**Table of mean nearest-neighbour distance and band gap for sheets that contain bismuth**

The table below lists the mean nearest-neighbour distance and band gap of 12 sheets that contain bismuth, all calculated with LAK in VASP.

| crystal | mean nearest-neighbour distance (Å) | band gap (eV) |
|---|---|---|
| Bi2Te3 | 3.16 | 1.247 |
| BiI3 | 3.14 | 2.928 |
| BiSbTe2Se | 3.07 | 1.025 |
| Bi2Se3 | 2.94 | 1.386 |
| Bi2TeSeS | 2.94 | 1.559 |
| BiBr3 | 2.91 | 3.484 |
| GeBiSbTeSe3 | 2.90 | 1.189 |
| Bi2Br5Cl | 2.85 | 3.537 |
| Bi2S3 | 2.81 | 1.668 |
| SrBiSe2F | 2.67 | 1.185 |
| SrBiS2F | 2.58 | 1.399 |
| SrBiO2F | 2.28 | 1.913 |

Within this set, the mean nearest-neighbour distance does not follow the band gap in any obvious way. At the upper end of the range of band gap lies Bi2Br5Cl with 3.537 eV, and at the lower end BiSbTe2Se with 1.025 eV.